**Formation energy, mean nearest-neighbour distance, band gap and density in crystals that contain tellurium**

The following table gives formation energy, mean nearest-neighbour distance, band gap and density for 16 crystals that contain tellurium. Each value is a calculated one. The method is HSE06, and the program is the unnamed code.

| crystal | structure | formation energy (eV/atom) | mean nearest-neighbour distance (Å) | band gap (eV) | density (g/cm³) |
|---|---|---|---|---|---|
| TiTe | WC type | -0.7318 | 2.77 | 0.0 | 7.1 |
| Hg3PbTe4 | P-43m | -0.2329 | 2.90 | 0.4 | 7.1 |
| Li2HgPbTe4 | I-42m | -0.5210 | 2.76 | 0.6 | 5.8 |
| Ga2In2Te5S | Cm | -0.4436 | 2.60 | 0.7 | 5.2 |
| Pb2TeS | Pmmm | -0.4775 | 3.05 | 0.7 | 7.8 |
| CuAgHgSiTe4 | I-4 | -0.2192 | 2.62 | 0.7 | 6.3 |
| SnPb6Te7 | R-3m | -0.4406 | 3.24 | 1.0 | 7.8 |
| AlAuTe2 | I-42d | -0.4063 | 2.67 | 1.2 | 6.6 |
| Ga2CuAgTe2Se2 | C2 | -0.4855 | 2.52 | 1.2 | 5.7 |
| Al3GaGeSb2Te | Cm | -0.2698 | 2.55 | 1.3 | 4.4 |
| CdCu2SiTe4 | I-42m | -0.3126 | 2.59 | 1.3 | 5.7 |
| GaInCdTe4 | I-4 | -0.5046 | 2.70 | 1.8 | 5.6 |
| LiAgB2Te4 | I-4 | -0.0936 | 2.40 | 2.1 | 5.7 |
| Al2Cu2Te3S | C2 | -0.6002 | 2.43 | 2.1 | 4.9 |
| Mg5Te4S | I-4m2 | -1.1199 | 2.70 | 3.0 | 3.5 |
| TeO2 | P2_12_12_1 | -0.9389 | 1.86 | 4.2 | 5.4 |

There is an inverse trend between the band gap and the density. Crystals with a larger band gap mostly show a lower density. SnPb6Te7 and Li2HgPbTe4 go against this trend. SnPb6Te7 has the larger band gap of the two, 1.0 eV against 0.6 eV. Yet its density is higher: 7.8 g/cm³ against 5.8 g/cm³. This is not the only exception. For CdCu2SiTe4 and Ga2In2Te5S, the band gap is 1.3 eV and 0.7 eV, so CdCu2SiTe4 has the larger band gap. The density is 5.7 g/cm³ for CdCu2SiTe4 and 5.2 g/cm³ for Ga2In2Te5S, so the density of CdCu2SiTe4 is higher. The 4 crystals that contain lead have a mean density of 7.1 g/cm³. The others have a mean of 5.5 g/cm³.